### Calculated degree of spin polarisation near the Fermi level, density of states near the Fermi level and maximum atomic spin moment, crystals of four elements

This table holds degree of spin polarisation near the Fermi level, density of states near the Fermi level and maximum atomic spin moment of 6 crystals of four elements. None of it is measured. I calculated everything with PBEsol in GPAW 26.7.0. Before computing the values, I relaxed the structures with r2SCAN. The mean atomic mass is not a calculated result. It follows from the formula.

```
crystal     structure  degree of spin polarisation (%)  mean atomic mass (u)  DOS within 0.2 eV of the Fermi level (states/eV per atom)  max. spin moment of an atom (μB)
TaFePb2O6        Pmm2                            51.79                    75                                                      0.222                               3.6
NbFePb2O6      P4/mmm                            41.17                    66                                                      0.303                               3.3
CoWPb2O6        Fm-3m                            99.94                    75                                                      0.441                               2.6
Ba2CoWO6        Fm-3m                            99.99                    61                                                      0.475                               2.6
VBeAg2Se4         I-4                           100.00                    74                                                      0.335                               1.1
Ta2Nb2CrN5      P-6m2                            43.75                    67                                                      0.304                               0.6
```

A higher degree of spin polarisation near the Fermi level tends to go with a higher density of states near the Fermi level, though not in every case. One exception: TaFePb2O6 has a higher degree of spin polarisation near the Fermi level than NbFePb2O6, 51.79 % against 41.17 %, but its density of states near the Fermi level is lower, 0.222 states/eV per atom against 0.303 states/eV per atom. Ba2CoWO6 and VBeAg2Se4 have nearly the same degree of spin polarisation near the Fermi level, 99.99 % and 100.00 %, but clearly different densities of states near the Fermi level: 0.475 states/eV per atom and 0.335 states/eV per atom.